### Band gaps calculated for crystals of space group P1

For this part of the report, 9 crystals of space group P1 were calculated with PBE in CP2K 2026.2, and their band gaps are given in the table. The atomic positions and cell shapes came from an earlier relaxation with LDA. The column with the mean atomic mass was added from the formulas and was not an output of the calculations.

<table>
<tr><th>crystal</th><th>mean atomic mass (u)</th><th>band gap (eV)</th></tr>
<tr><td>Cs2Zn2B2AsP3O16</td><td>32</td><td>4.531</td></tr>
<tr><td>CsZnBAsPO8</td><td>34</td><td>4.108</td></tr>
<tr><td>Cs2Zn2B2As3PO16</td><td>36</td><td>3.890</td></tr>
<tr><td>HfSi2GeN4O2</td><td>40</td><td>3.661</td></tr>
<tr><td>Zr2HfTiO8</td><td>45</td><td>2.952</td></tr>
<tr><td>Sc2CdS4</td><td>47</td><td>2.177</td></tr>
<tr><td>ZrHfW2O10</td><td>57</td><td>2.173</td></tr>
<tr><td>GaSiGe2</td><td>61</td><td>0.000</td></tr>
<tr><td>Zr3HfTe2S2O4</td><td>70</td><td>1.504</td></tr>
</table>

Of all the crystals in the table, Cs2Zn2B2AsP3O16 had the largest band gap (4.531 eV), and GaSiGe2 had the smallest band gap (0.000 eV). Crystals with a higher mean atomic mass tended to have a smaller band gap. An exception to this was Zr3HfTe2S2O4: its mean atomic mass (70 u) was higher than that of GaSiGe2 (61 u), but its band gap (1.504 eV) was larger than that of GaSiGe2 (0.000 eV). For the 3 crystals that contain boron, the mean band gap came to 4.176 eV, compared with 2.078 eV for all the others.